## Niobium-doped crystals: maximum gap near the Fermi level and distance to the site's neighbours

In the following table, 14 niobium-doped crystals are compared by their maximum gap near the Fermi level and distance to the site's neighbours. These values come from calculations with PBEsol in the unnamed plane-wave code.

| crystal | crystal structure | defect | max. gap near the Fermi level (eV) | mean distance to neighbours (Å) |
|---|---|---|---|---|
| ScVO4 | I4_1/amd | Nb-doped, cell of 36 atoms | 2.724 | 1.83 |
| BiVO4 | I4_1/a | Nb-doped, cell of 24 atoms | 2.092 | 1.86 |
| TiSi2O6 | C222 | Nb-doped, cell of 36 atoms | 3.541 | 1.90 |
| ZrTiO4 | C2/m | Nb-doped, cell of 36 atoms | 3.390 | 1.97 |
| Zr2HfGeO8 | Pm | Nb-doped, cell of 24 atoms | 3.605 | 1.98 |
| SrTa2O6 | P4/mmm | Nb-doped, cell of 36 atoms | 1.998 | 1.98 |
| SrTi2PbO6 | Pmm2 | Nb-doped, cell of 40 atoms | 2.207 | 1.99 |
| LaTaO4 | Cmc2_1 | Nb-doped, cell of 24 atoms | 3.237 | 1.99 |
| HfTiO4 | I-4m2 | Nb-doped, cell of 30 atoms | 2.608 | 2.00 |
| Sr2HfTiO6 | I4/m | Nb-doped, cell of 40 atoms | 2.647 | 2.00 |
| Zr3HfO8 | I-42m | Nb-doped, cell of 24 atoms | 3.336 | 2.00 |
| K3TaO8 | I-42m | Nb-doped, cell of 48 atoms | 3.001 | 2.03 |
| Hf3N2O3 | Cmcm | Nb-doped, cell of 32 atoms | 2.585 | 2.09 |
| LiTaO3 | R3c | Nb-doped, cell of 40 atoms | 2.526 | 2.16 |

Knowing the maximum gap near the Fermi level of a crystal here does not say much about its distance to the site's neighbours. If the table is split, the 4 crystals that contain tantalum give a mean distance to the site's neighbours of 2.04 Å, and the remaining crystals give 1.96 Å. Nb-doped LiTaO3 has the largest distance to the site's neighbours in the table (2.16 Å), while the smallest distance to the site's neighbours belongs to Nb-doped ScVO4 (1.83 Å).